Below are calculated values of densities of states near the Fermi level for 9 crystals that contain germanium. The calculations used WC in FLEUR. PBE was used for the preceding structure relaxation. The mean atomic mass is given for reference. It follows from the formula alone.

```
crystal      structure  mean atomic mass (u)  DOS within 0.2 eV of the Fermi level (states/eV per atom)
PtIrSiGe        Pmn2_1                 122.0                                                      0.151
Pd2Ir2Si3Ge         Pm                  94.3                                                      0.189
Pt2SiGe         Pmn2_1                 122.7                                                      0.251
ZrPtGe2         Pmn2_1                 107.9                                                      0.411
CdRh2Ge3          Fmm2                  89.4                                                      0.458
ZnRh2Ge3          Fmm2                  81.5                                                      0.465
Ti3Pd3Si2Ge      P-62m                  65.7                                                      0.541
CoPtSiGe          Pmm2                  88.7                                                      0.587
NiPd2RuGe2       P-4m2                  86.3                                                      0.786
```

The mean atomic mass tends to fall as the density of states near the Fermi level rises. Some crystals do not follow this. CoPtSiGe and ZnRh2Ge3 do not fit the tendency. The density of states near the Fermi level is 0.587 states/eV per atom for CoPtSiGe and 0.465 states/eV per atom for ZnRh2Ge3. The mean atomic mass is 88.7 u for CoPtSiGe and 81.5 u for ZnRh2Ge3, so the mean atomic mass of CoPtSiGe is higher. The mean density of states near the Fermi level is 0.344 states/eV per atom for the 5 crystals that contain silicon. It is 0.530 states/eV per atom for the remaining ones.